Below are 13 crystals of space group Imma. The maximum atomic spin moments in the table come from r2SCAN calculations run in the unnamed plane-wave code. The mean atomic mass column needs no calculation, since it is fixed by the formula.

| crystal | mean atomic mass (u) | max. spin moment of an atom (μB) |
|---|---|---|
| TbAl4 | 53.4 | 6.05 |
| LiCo2O4 | 27.0 | 2.76 |
| Co2PtO4 | 53.8 | 2.57 |
| Co2RuO4 | 40.4 | 2.34 |
| BaHfCr2O7 | 48.3 | 1.98 |
| Na2AlNiF7 | 24.1 | 1.72 |
| NbCoCu | 71.8 | 1.69 |
| CoIrW | 145.0 | 1.57 |
| BaHfV2O7 | 48.2 | 1.20 |
| CaRuO3 | 37.8 | 1.13 |
| SrRuO3 | 47.3 | 1.13 |
| RuPbO3 | 71.3 | 1.09 |
| TiAlCu | 46.1 | 1.07 |

TiAlCu sits at the low end with a maximum atomic spin moment of 1.07 μB, and TbAl4 at the high end with 6.05 μB. Sorting by maximum atomic spin moment does not put the mean atomic mass in any recognizable order. The 3 crystals that contain aluminium have a mean maximum atomic spin moment of 2.95 μB, against 1.75 μB for the rest.